## Calculated mean nearest-neighbour distance and surface energy of films that contain silver

For 8 films that contain silver, the table gives the mean nearest-neighbour distance and surface energy. These are calculated values, obtained with PET-MAD-S 1.6 in UPET.

```
crystal         crystal structure   film  mean nearest-neighbour distance (Å)  surface energy (J/m²)
GaAgSe2(110)                I-42d  4.2 Å                                 2.39                    0.3
AgSn2(110)                 I4/mmm  4.6 Å                                 2.86                    0.4
Rb2AgPdF6(100)             I4/mmm  6.1 Å                                 2.18                    0.4
In2Ag(101)                 I4/mcm  4.4 Å                                 2.85                    0.6
MgAlAg2(110)              Heusler  4.6 Å                                 2.74                    0.9
Th2Ag(101)                 I4/mcm  4.5 Å                                 3.10                    1.2
LuYAgOs(110)                F-43m  9.7 Å                                 2.86                    1.4
AlAgO2(10-10)                R-3m  5.0 Å                                 1.84                    1.7
```

In this table, AlAgO2(10-10) has the highest surface energy, at 1.7 J/m², and GaAgSe2(110) the lowest, at 0.3 J/m². In this table there is no clear relation between the mean nearest-neighbour distance and the surface energy. With almost equal mean nearest-neighbour distance (2.85 Å for In2Ag(101), 2.86 Å for LuYAgOs(110)), these two still differ clearly in surface energy: 0.6 J/m² against 1.4 J/m².